The table lists mean nearest-neighbour distance, density of states at the Fermi level, minimum optical phonon frequency and maximum zone-centre phonon frequency without LO shift for 6 crystals that contain magnesium. I calculated all values with r2SCAN in the unnamed plane-wave code.

| crystal | structure | mean nearest-neighbour distance (Å) | DOS at the Fermi level (states/eV per atom) | min. optical phonon at Γ (cm⁻¹) | max. phonon at Γ, no LO shift (cm⁻¹) |
|---|---|---|---|---|---|
| LaMg7 | P4/mmm | 3.15 | 0.49 | 69 | 247.6 |
| MgScTlAg | F-43m | 2.99 | 0.36 | 78 | 211.8 |
| MgTiTlAg | F-43m | 2.92 | 0.65 | 86 | 222.3 |
| MgZrTlAg | F-43m | 3.00 | 0.40 | 86 | 205.0 |
| MgHfTlAg | F-43m | 2.98 | 0.33 | 89 | 206.3 |
| MgB2 | P6/mmm | 2.01 | 0.22 | 343 | 709.7 |

The density of states at the Fermi level is highest for MgTiTlAg, with 0.65 states/eV per atom, and lowest for MgB2, with 0.22 states/eV per atom. The density of states at the Fermi level and the minimum optical phonon frequency tend to move in opposite directions here. MgTiTlAg and MgScTlAg go against this. MgTiTlAg has the higher density of states at the Fermi level (0.65 states/eV per atom against 0.36 states/eV per atom), yet its minimum optical phonon frequency is higher: 86 cm⁻¹ against 78 cm⁻¹. In the series MgTiTlAg 0.65 states/eV per atom, MgZrTlAg 0.40 states/eV per atom, MgHfTlAg 0.33 states/eV per atom, one element steps down its group, and the density of states at the Fermi level falls at each step. Not all of these crystals are known to be makeable. Some are only hypothetical, and calculations like these do not settle the question.